**Data set on crystals that contain aluminium: maximum zone-centre phonon frequency without LO shift, Young's modulus and mean nearest-neighbour distance**

Listed below are 7 crystals that contain aluminium and their maximum zone-centre phonon frequency without LO shift, Young's modulus and mean nearest-neighbour distance, each computed in the unnamed code with r2SCAN+D4.

| crystal | structure | max. phonon at Γ, no LO shift (cm⁻¹) | Young's modulus (GPa) | mean nearest-neighbour distance (Å) |
|---|---|---|---|---|
| Al3BN4 | P-43m | 790.8 | 389.31 | 1.736 |
| AlAs | zinc blende | 361.7 | 113.48 | 2.451 |
| Al4AsP3 | Amm2 | 435.5 | 126.32 | 2.375 |
| Al3BP4 | P-43m | 578.3 | 161.75 | 2.167 |
| GaAlSb2 | Pmn2_1 | 331.3 | 84.68 | 2.649 |
| Al3BAs4 | P-43m | 526.7 | 136.99 | 2.262 |
| AlIn3BiAs3 | Amm2 | 301.0 | 66.26 | 2.618 |

The Young's moduli range from 66.26 GPa for AlIn3BiAs3 to 389.31 GPa for Al3BN4. Without exception, the order of the crystals by maximum zone-centre phonon frequency without LO shift is identical to their order by Young's modulus. Separating the 3 crystals that contain boron from the others gives mean Young's moduli of 229.35 GPa and 97.69 GPa, respectively.